## Point defects in crystals that contain phosphorus: density of states near the Fermi level, change in volume per atom and distance to the site's neighbours

The table covers 14 point defects in crystals that contain phosphorus. Each row gives density of states near the Fermi level, change in volume per atom and distance to the site's neighbours as calculated with r2SCAN, using the unnamed code.

```
crystal   crystal structure                      defect  DOS within 0.4 eV of the Fermi level (states/eV per atom)  change in volume (%)  mean distance to neighbours (Å)
Ta2AsP                 Imm2  Zr-doped, cell of 36 atoms                                                      0.194                  0.89                            2.624
In2SbP                  R3m                      25% Cd                                                      0.215                 -1.94                            2.742
PtSn3P2                  P1                      25% Ge                                                      0.270                  1.54                            2.594
BaZn2P2              I4/mmm                      10% Ga                                                      0.130                  0.34                            2.423
Th3YP8                   Pm  Cl-doped, cell of 24 atoms                                                      0.147                  1.17                            3.092
AlP               NiAs type                    4.17% Si                                                      0.180                  0.59                            2.568
Sr2Cu6P5             I4/mmm                      20% As                                                      0.221                  2.61                            2.484
HgPt5P               P4/mmm  Au-doped, cell of 28 atoms                                                      0.373                  0.46                            2.900
MoP2                 Cmc2_1                    8.33% Ag                                                      0.210                  1.55                            2.609
Ni3P                    I-4  Cl-doped, cell of 32 atoms                                                      0.673                  1.67                            2.410
In3Sb2P                P3m1                      25% Ge                                                      0.210                 -3.36                            2.673
InP               rock salt  Mg-doped, cell of 32 atoms                                                      0.475                 -0.44                            2.756
B7P2N5                  R3m                      25% Te                                                      0.074                  7.04                            2.637
SrCuP              P6_3/mmc  Sn-doped, cell of 24 atoms                                                      0.144                  3.77                            2.552
```

Cl-doped Ni3P has the highest density of states near the Fermi level in the table, 0.673 states/eV per atom, and B7P2N5 with 25% Te the lowest, 0.074 states/eV per atom. I see no clear relation between the density of states near the Fermi level and the change in volume per atom in this table.